# Crystals that contain zinc and their density of states near the Fermi level, net spin moment per atom and degree of spin polarisation near the Fermi level

In this section I turn to 7 crystals that contain zinc. Their density of states near the Fermi level, net spin moment per atom and degree of spin polarisation near the Fermi level, as listed below, come from calculations with PBE that I carried out in GPAW 26.7.0.

```
crystal      structure  DOS within 0.2 eV of the Fermi level (states/eV per atom)  net moment per atom (μB)  degree of spin polarisation (%)
Mn3Zn2Cr3C2       P4mm                                                       0.98                      1.06                               23
ZnCdCu2O4           Pm                                                       0.81                      0.06                               22
ZnFe6Sn           P2/m                                                       0.71                      1.84                               33
Mn2ZnAl         P4/mmm                                                       0.70                      1.29                               49
Mn3ZnC           Pm-3m                                                       0.62                      1.38                               37
ZnCd2NiSe4          Pm                                                       0.42                      0.21                               45
Sr2ZnReO6        Fm-3m                                                       0.41                      0.10                               92
```

The density of states near the Fermi level ranges from 0.41 states/eV per atom for Sr2ZnReO6 to 0.98 states/eV per atom for Mn3Zn2Cr3C2. By and large, density of states near the Fermi level and degree of spin polarisation near the Fermi level run against each other in this table.

Consider Mn3Zn2Cr3C2 and ZnCdCu2O4. The density of states near the Fermi level is 0.98 states/eV per atom for Mn3Zn2Cr3C2 and 0.81 states/eV per atom for ZnCdCu2O4, so Mn3Zn2Cr3C2 has the higher density of states near the Fermi level. Its degree of spin polarisation near the Fermi level, however, is higher: 23 %, as against 22 %. Among the crystals that contain manganese, of which there are 3, the density of states near the Fermi level averages 0.77 states/eV per atom, while among the rest it averages 0.59 states/eV per atom. Calculations of this kind do not show whether all of these crystals can be made, and some of them exist only on paper.